For 10 crystals that contain lanthanum we computed the formation energy and Young's modulus at the PET-MAD-S 1.6 level in UPET. The results are given in the following table.

```
crystal         structure  formation energy (eV/atom)  Young's modulus (GPa)
La3AlC              Pm-3m                       -0.33                  104.2
LaZnHg2           Heusler                       -0.39                   13.7
NaLaAl2Ge2           Pmm2                       -0.44                   83.7
LaZr3Si4               Pm                       -0.83                  172.0
La2Ga4Pd3Ir          P4mm                       -0.88                   45.8
La2Al3Ga3Pd3Pt       P3m1                       -0.90                  136.5
La5AsN4              C2/m                       -1.58                  128.4
Cs2LaAgCl6          Fm-3m                       -2.19                   23.6
LaSeBr               Pnma                       -2.34                   46.1
LaTeF              P4/nmm                       -3.07                   78.0
```

The highest formation energy in the table belongs to La3AlC (-0.33 eV/atom), and the lowest to LaTeF (-3.07 eV/atom). For this set of crystals, knowing the Young's modulus tells us little about the formation energy. With Young's moduli of 45.8 GPa and 46.1 GPa, La2Ga4Pd3Ir and LaSeBr are almost level, but the formation energy separates them clearly: -0.88 eV/atom against -2.34 eV/atom.